**Crystals of four elements: calculated effective hole mass and band gap**

For 10 crystals of four elements, the effective hole mass and band gap were calculated with PBEsol using VASP, and the results are given below. The column for mean atomic mass is derived from the formula alone.

| crystal | structure | hole mass (mₑ) | mean atomic mass (u) | band gap (eV) |
|---|---|---|---|---|
| Cs2GaInSe4 | I-42m | 0.551 | 95.78 | 1.86 |
| Ca2AlAgTe4 | I-42m | 2.286 | 90.68 | 1.58 |
| AlGaInAs3 | Fdd2 | 0.090 | 72.72 | 0.49 |
| Mg3Zn3Te2Se4 | Cm | 0.331 | 70.01 | 1.44 |
| Al3In3As4P2 | Cm | 0.162 | 65.59 | 0.88 |
| Al3GaB2As6 | P31m | 0.228 | 51.82 | 0.53 |
| Mg2Zn3Se2S3 | R3m | 0.400 | 49.89 | 1.83 |
| CsCSN | Pnma | 4.346 | 47.75 | 4.20 |
| Mg3HfSn2O9 | P4/mmm | 1.633 | 42.19 | 0.74 |
| Ga4SiSnO10 | Amm2 | 2.622 | 36.60 | 2.27 |

As a tendency, the effective hole mass grows with the band gap across these crystals. Against this tendency, Cs2GaInSe4 combines a larger band gap than Ca2AlAgTe4 (1.86 eV against 1.58 eV) with an effective hole mass that is smaller (0.551 mₑ against 2.286 mₑ).

Of all entries, CsCSN has the largest band gap, 4.20 eV, and AlGaInAs3 the smallest, 0.49 eV. The mean band gap is 0.63 eV among the 3 crystals that contain arsenic and 1.99 eV among the others. Some of these crystals exist only on paper, and calculations of this kind do not establish whether all of them can be made.